Here are 10 crystals of space group Pm-3m that contain fluorine with their formation energy, volume per atom and density. These values come from SevenNet-0 calculations run in SevenNet. The mean atomic mass isn't a calculated result. It follows directly from the chemical formula.

| crystal | mean atomic mass (u) | formation energy (eV/atom) | volume per atom (Å³) | density (g/cm³) |
|---|---|---|---|---|
| Li3OF | 11.2 | -2.078 | 9.9 | 1.9 |
| Ca3PF3 | 29.7 | -2.629 | 21.7 | 2.3 |
| RbNa3F4 | 28.8 | -2.557 | 16.4 | 2.9 |
| Rb4ClF3 | 54.3 | -2.422 | 28.0 | 3.2 |
| Ca3ZnF8 | 28.1 | -3.447 | 13.2 | 3.5 |
| Ca3PbF8 | 40.0 | -3.507 | 14.9 | 4.5 |
| CaZn3F8 | 32.4 | -2.563 | 11.6 | 4.6 |
| Mg3PbF8 | 36.0 | -3.003 | 12.2 | 4.9 |
| Sr3PbF8 | 51.8 | -3.536 | 17.0 | 5.0 |
| Ba3PbF8 | 64.3 | -3.497 | 19.9 | 5.4 |

The highest formation energy in the table belongs to Li3OF (-2.078 eV/atom). The lowest belongs to Sr3PbF8 (-3.536 eV/atom). On the whole, density and formation energy move in opposite directions here. Where the density is higher, the formation energy is usually lower. Compare Rb4ClF3 with Ca3PF3. Although Rb4ClF3 has the higher density, 3.2 g/cm³ against 2.3 g/cm³, its formation energy of -2.422 eV/atom is higher than that of Ca3PF3, -2.629 eV/atom. Splitting the table helps here: 4 crystals contain lead, with a mean formation energy of -3.386 eV/atom, while the others average -2.616 eV/atom. The series Mg3PbF8 -3.003 eV/atom, Ca3PbF8 -3.507 eV/atom, Sr3PbF8 -3.536 eV/atom, Ba3PbF8 -3.497 eV/atom swaps a single element for the next one down its group, but the formation energy neither rises nor falls all the way.